Listed here are 12 crystals that contain phosphorus together with their mean nearest-neighbour distance, density and formation energy. The values come from PBEsol calculations run in Quantum ESPRESSO 7.5. The mean atomic mass is not a result of the calculations. It follows directly from the formula.

```
crystal            mean atomic mass (u)  mean nearest-neighbour distance (Å)  density (g/cm³)  formation energy (eV/atom)
In4PN3 (Pm)                        66.5                                 2.20             6.25                       0.045
B7Sb2As2P3 (R3m)                   40.1                                 2.03             4.80                       0.013
AlGa3SbPN2 (Cm)                    52.1                                 2.07             5.03                      -0.180
Li4Zn4PN3 (P-43m)                  30.2                                 2.18             4.59                      -0.305
TaNb7P8 (P2/m)                     67.4                                 2.46             7.05                      -0.680
In5Sb3P2 (Imm2)                   100.1                                 2.63             5.45                      -0.097
MgSnP2 (R3m)                       51.2                                 2.48             3.42                      -0.222
Ga4P3N (P-43m)                     48.2                                 2.15             4.55                      -0.310
BaFe2P2 (I4/mmm)                   62.2                                 2.40             5.99                      -0.891
AlIn4SbAs5P (Cm)                   84.5                                 2.55             5.12                      -0.104
NaPTeSe (R3m)                      65.1                                 2.74             4.57                      -0.324
Al3InPN3 (Pm)                      33.6                                 1.97             4.08                      -0.785
```

The largest mean nearest-neighbour distance in the table belongs to NaPTeSe, at 2.74 Å, and the smallest to Al3InPN3, at 1.97 Å. In most cases, a crystal whose mean nearest-neighbour distance is larger also has a higher mean atomic mass. Compare MgSnP2 with In4PN3: the mean nearest-neighbour distance is 2.48 Å for MgSnP2 and 2.20 Å for In4PN3, so MgSnP2 has the larger mean nearest-neighbour distance. Its mean atomic mass, however, is lower, 51.2 u against 66.5 u.